Surface energy and work function of films with (110) faces

This table covers 16 films with (110) faces. Their surface energy and work function were calculated in Quantum ESPRESSO at the PBE level.

| crystal | crystal structure | film | surface energy (J/m²) | work function (eV) |
|---|---|---|---|---|
| AuSn4(110) | Ccce | 8.7 Å | 0.39 | 4.11 |
| Li3In(110) | Fm-3m | 9.4 Å | 0.64 | 3.60 |
| YInN2(110) | P4/mmm | 4.8 Å | 0.76 | 3.63 |
| Au(110) | fcc | 13.3 Å | 0.92 | 4.97 |
| Al2Pd3(110) | I4/mmm | 4.4 Å | 1.27 | 4.63 |
| ZnNiCuPt(110) | Pmm2 | 6.5 Å | 1.33 | 5.00 |
| WMoN2(110) | I4mm | 4.0 Å | 1.48 | 3.63 |
| Hf2TaNbC4(110) | P4/mmm | 6.8 Å | 1.52 | 3.32 |
| Pd(110) | fcc | 9.7 Å | 1.66 | 4.91 |
| FeCo2Ge(110) | Heusler | 4.1 Å | 1.68 | 4.58 |
| FeCo2Si(110) | Heusler | 7.9 Å | 1.91 | 4.83 |
| ZrMoSi(110) | Fmmm | 4.4 Å | 1.93 | 3.76 |
| TaAlCoRu(110) | P4mm | 6.6 Å | 1.97 | 4.70 |
| TaNb3(110) | Fm-3m | 11.7 Å | 2.17 | 4.57 |
| TiNbRu2(110) | Heusler | 6.6 Å | 2.18 | 4.51 |
| TaV4(110) | C2/m | 12.2 Å | 2.44 | 4.23 |

Of all entries, ZnNiCuPt(110) has the largest work function, at 5.00 eV, and Hf2TaNbC4(110) the smallest, at 3.32 eV. No clear link between surface energy and work function appears in these data. With almost equal surface energies, 1.91 J/m² for FeCo2Si(110) and 1.93 J/m² for ZrMoSi(110), the two still differ clearly in work function: 4.83 eV against 3.76 eV.